Mean nearest-neighbour distance and density for crystals that contain phosphorus

The table holds calculated mean nearest-neighbour distance and density. It covers 9 crystals that contain phosphorus. The method is GFN1-xTB, and the program is tblite. The mean atomic mass is derived from the formula, not from the calculations.

```
crystal      structure  mean atomic mass (u)  mean nearest-neighbour distance (Å)  density (g/cm³)
Al4In3As4P3        R3m                 60.36                                2.464              4.3
Ga2AsP          Pmc2_1                 61.34                                2.454              4.4
AlGa2In3P6          C2                 58.06                                2.442              4.0
Al2Ga3As2P3       Imm2                 50.59                                2.414              3.8
AlGa2As2P         Imm2                 57.87                                2.413              4.2
AlGaAsP             C2                 50.65                                2.406              3.8
Al4GaP5             Cm                 33.25                                2.404              2.6
Al5GaAs3P3        P31m                 43.53                                2.392              3.3
InB7P8            Pmm2                 27.39                                1.905              2.7
```

The density ranges from 2.6 g/cm³ for Al4GaP5 to 4.4 g/cm³ for Ga2AsP. A higher density tends to go with a higher mean atomic mass. AlGa2As2P and AlGa2In3P6 are one exception to this. The density of AlGa2As2P is higher (4.2 g/cm³ against 4.0 g/cm³). Its mean atomic mass is lower (57.87 u against 58.06 u). Of the two, AlGa2In3P6 has heavier atoms. It is still the less dense crystal. Its atoms take up more room, at 23.90 Å³ per atom against 22.73 Å³ for AlGa2As2P. Density is mean atomic mass divided by volume per atom, so this explains the difference. The mean density is 4.0 g/cm³ for the 6 crystals that contain arsenic. For the remaining crystals it is 3.1 g/cm³.